Crystals of space group P-6m2 and their density, mean nearest-neighbour distance and net spin moment per atom

For 12 crystals of space group P-6m2, we compute the density, mean nearest-neighbour distance and net spin moment per atom with PBEsol, using VASP, and collect the results in the table below. We do not calculate the mean atomic mass. We take it from the formula of each crystal.

```
crystal     mean atomic mass (u)  density (g/cm³)  mean nearest-neighbour distance (Å)  net moment per atom (μB)
VAg2PbO4                    67.2             7.20                               2.0768                       0.1
TiIn2CoN4                   49.1             6.31                               2.0229                       0.3
Fe3GePb2                   109.1            10.46                               2.5270                       1.0
Eu2Sc2As2C                  79.4             5.70                               2.5771                       2.0
Cr4AlPbC2                   58.3             8.03                               2.1714                       0.3
Cr2SbTe                     88.3             7.37                               2.7150                       1.5
Y2MoN2O2                    47.7             5.94                               2.1519                       0.1
Ti3CrN4                     31.5             5.73                               2.0768                       0.2
Ti3Fe3Sn2                   68.6             7.40                               2.6202                       0.6
Co2Pd                       74.8            10.35                               2.5071                       1.3
Co4PtGe                     83.9            11.70                               2.3780                       0.9
Nd2GaAu2Bi                 160.2            11.11                               2.8794                       1.2
```

Most crystals follow one pattern here: the larger the mean nearest-neighbour distance, the larger the net spin moment per atom. Compared with TiIn2CoN4, Y2MoN2O2 goes against the trend. It has a larger mean nearest-neighbour distance, 2.1519 Å instead of 2.0229 Å, and still its net spin moment per atom of 0.1 μB is smaller than the 0.3 μB of TiIn2CoN4. Likewise, Ti3Fe3Sn2 does not follow the tendency when we compare it with Co2Pd. Its mean nearest-neighbour distance is larger, 2.6202 Å against 2.5071 Å, but its net spin moment per atom is smaller, 0.6 μB against 1.3 μB. Averaged over the 3 crystals that contain nitrogen, the net spin moment per atom is 0.2 μB. For the remaining crystals, the mean is 1.0 μB.